For 8 crystals of three elements, we calculated the minimum direct gaps with r2SCANh, using VASP. The results are collected in the table below. The geometries used here come from an earlier relaxation with HSE06+D3. The mean atomic mass is not a result of the calculations. It follows directly from the formula.

| crystal | minimum direct gap (eV) | mean atomic mass (u) |
|---|---|---|
| H6C8O (P2_1) | 3.65 | 7.88 |
| H4C8N (P-1) | 2.24 | 8.78 |
| H6C8S (P2_1) | 3.51 | 8.95 |
| H6SeC8 (P2_1) | 3.21 | 12.07 |
| TeH6C8 (P2_1) | 2.77 | 15.32 |
| As2Te2Se (R-3m) | 0.97 | 96.80 |
| Bi4As2Se3 (P-3m1) | 0.93 | 135.85 |
| Bi2Te2Se (R-3m) | 0.80 | 150.43 |

In most cases, the crystal with the higher mean atomic mass has the smaller minimum direct gap. An example that does not fit is H6SeC8, whose mean atomic mass (12.07 u) is higher than that of H4C8N (8.78 u), although its minimum direct gap (3.21 eV) is larger than that of H4C8N (2.24 eV).